Calculations with LDA in SIESTA supplied the Fermi velocity, volume per atom and density of the 7 crystals that contain sulfur shown in the table.

```
crystal  structure  mean Fermi velocity (×10⁵ m/s)  volume per atom (Å³)  density (g/cm³)
AsS      rock salt                           12.44                  18.5              4.8
YS       rock salt                            9.46                  19.9              5.0
InS      rock salt                            8.08                  21.4              5.7
SnS      NiAs type                            6.67                  23.4              5.3
TaS      NiAs type                            6.01                  14.7             12.0
NiPtS2         R3m                            5.08                  15.2              8.7
Fe2SeS       P-6m2                            2.29                  12.7              7.3
```

On the whole, the density falls as the Fermi velocity rises, though the trend admits exceptions. One departure from the trend concerns TaS and Fe2SeS. The Fermi velocity is 6.01 ×10⁵ m/s for TaS and 2.29 ×10⁵ m/s for Fe2SeS, while the density is 12.0 g/cm³ and 7.3 g/cm³ respectively, so the density of TaS is higher.

LDA usually gives volumes slightly smaller than measured, and therefore densities slightly too high.